A look at elastic constant C12 and mean nearest-neighbour distance in crystals of the CsCl type

Here are 11 crystals of the CsCl type, with their elastic constant C12 and mean nearest-neighbour distance as calculated with PBE using GPAW.

```
crystal  C12 (GPa)  mean nearest-neighbour distance (Å)
VRu            215                               2.6042
TaW            191                               2.8077
AlNi           139                               2.5073
CdPd           114                               2.8307
TiAg           105                               2.8413
CdAg            74                               2.9280
MgAu            73                               2.8628
YZn             46                               3.0945
InI             11                               3.6619
TlI              9                               3.7051
CsI              4                               4.0435
```

As a rule, the elastic constant C12 falls as the mean nearest-neighbour distance rises in this table. The tendency has exceptions, among them VRu and AlNi. Although the mean nearest-neighbour distance of VRu is larger, at 2.6042 Å against 2.5073 Å, its elastic constant C12 is higher: 215 GPa against 139 GPa. Although TaW and MgAu share nearly the same mean nearest-neighbour distance (2.8077 Å and 2.8628 Å), they differ clearly in elastic constant C12, with 191 GPa and 73 GPa.